Point defects in crystals that contain zirconium, calculated substitution energy, change in volume per atom and gap between filled and empty levels

All values in this table were calculated with LDA, using VASP. It covers the substitution energy, change in volume per atom and gap between filled and empty levels of 8 point defects in crystals that contain zirconium.

| crystal | crystal structure | defect | substitution energy (eV) | change in volume (%) | gap between filled and empty levels (eV) |
|---|---|---|---|---|---|
| Zr3Si5C8 | P-4 | Sb-doped, cell of 32 atoms | 2.32 | 2.430 | 0.00 |
| ZrHfS4 | P-3m1 | Al-doped, cell of 24 atoms | 3.02 | -2.463 | 0.00 |
| Zr3HfO8 | Pmm2 | N-doped, cell of 24 atoms | 5.82 | 0.607 | 0.05 |
| CaZrO3 | P3m1 | Sc-doped, +2% biaxial strain in the (0001) plane, cell of 30 atoms | 2.48 | 0.172 | 0.00 |
| ZrTiPb2O6 | P4mm | V-doped, cell of 40 atoms | 2.30 | -0.533 | 0.15 |
| ZrHfTi2O8 | Cmm2 | N-doped, cell of 24 atoms | 5.62 | 0.854 | 0.00 |
| ZrSnS4 | Imma | Se-doped, cell of 24 atoms | 0.36 | 0.610 | 0.20 |
| BaZrO3 | cubic perovskite | Ca-doped, cell of 35 atoms | 0.71 | -0.666 | 3.18 |

A larger gap between filled and empty levels mostly went together with a lower substitution energy. The trend did not hold for N-doped Zr3HfO8 compared with Sb-doped Zr3Si5C8. Although N-doped Zr3HfO8 had the larger gap between filled and empty levels (0.05 eV versus 0.00 eV), its substitution energy (5.82 eV) was higher than that of Sb-doped Zr3Si5C8 (2.32 eV).